### Volumes per atom of crystals of two elements

I calculated the volumes per atom of 8 crystals of two elements with rMS-RPBEl, using VASP, and the table lists the results. The mean atomic mass in the table is not a result of the calculations. It follows directly from the formula.

```
crystal  structure  volume per atom (Å³)  mean atomic mass (u)
FeN         I4/mmm                   8.4                  34.9
InAs      wurtzite                  29.2                  94.9
TiSi          Pnma                  14.9                  38.0
YAs      CsCl type                  23.0                  81.9
Al2Cu       I4/mcm                  14.7                  39.2
Ta2Co       I4/mcm                  15.2                 140.3
In2Cu       I4/mcm                  19.6                  97.7
Mo2N         P-31m                  12.2                  68.6
```

I find the largest volume per atom for InAs and the smallest for FeN, at 29.2 Å³ and 8.4 Å³ respectively. A larger volume per atom mostly goes with a higher mean atomic mass in this table. Compare InAs and Ta2Co. Although the volume per atom of InAs (29.2 Å³) is larger than that of Ta2Co (15.2 Å³), the mean atomic mass of InAs (94.9 u) is lower than that of Ta2Co (140.3 u). Likewise, TiSi runs against the tendency when set beside Mo2N: its volume per atom is larger (14.9 Å³ against 12.2 Å³), while its mean atomic mass is lower (38.0 u against 68.6 u).